Results for point defects in crystals that contain cadmium: gap between filled and empty levels and defect formation energy

My calculations with PBE in GPAW gave the gap between filled and empty levels and defect formation energy of the 9 point defects in crystals that contain cadmium shown in the table.

```
crystal     crystal structure                                               defect  gap between filled and empty levels (eV)  defect formation energy (eV)
Zn3CdS4                 P-43m                  Zn-on-Cd antisite, cell of 32 atoms                                      1.68                          −0.4
CdHgTeSe                  R3m                  Se-on-Te antisite, cell of 28 atoms                                      0.00                          −0.2
Cd3TeSeS                 P3m1     Te-on-S antisite (site 2 of 2), cell of 36 atoms                                      0.14                           0.3
ZrCdSb2                  P3m1                    Sb interstitial, cell of 37 atoms                                      0.00                           0.7
ZnCdO2                     Cm    Cd-on-Zn antisite (site 2 of 3), cell of 36 atoms                                      0.02                           0.8
Mg2Zn2CdO5                R3m    Cd-on-Zn antisite (site 1 of 2), cell of 30 atoms                                      0.79                           1.0
Zn2Cd2TeS3               Pmm2  Cd vacancy (next to 2 S and 2 Te), cell of 31 atoms                                      0.43                           1.9
In2CdO4                spinel                    In interstitial, cell of 29 atoms                                      0.00                           3.2
Zn4CdO5                    Cm            O vacancy (site 4 of 5), cell of 29 atoms                                      1.23                           3.8
```

I found the highest defect formation energy for the O vacancy in Zn4CdO5, at 3.8 eV, while the lowest belongs to the Zn-on-Cd antisite in Zn3CdS4, at −0.4 eV. As far as this table shows, the defect formation energy does not follow the gap between filled and empty levels in any obvious way. If I only take the 4 crystals that contain oxygen, the mean defect formation energy is 2.2 eV. The other crystals give a mean of 0.5 eV.